## Results for crystals that contain oxygen: band gaps

For 10 crystals that contain oxygen, the band gaps were calculated with PBEsol using FLEUR. The results are collected in the following table. The crystal structures used in these calculations had previously been relaxed with r2SCAN. Mean atomic masses are included for reference. They follow from the formula and are not outputs of the calculations.

```
crystal,structure,mean atomic mass (u),band gap (eV)
Si3CO8,C2/m,19,3.24
V3WO8,C2/m,39,0.00
TaNbGa2O8,P2,45,3.23
HfNb3O8,C222,49,0.00
LuAlO3,Imma,50,4.46
ZnCdO2,P4/mmm,52,0.00
Ba2AlOsO6,Fm-3m,59,0.00
TaRuPb2O6,P4/mmm,79,0.00
ZnPb2O3,C2/m,88,1.81
Cs6CuAgO2,P-6m2,100,1.48
```

The mean atomic mass and the band gap do not appear to be related in any systematic way here.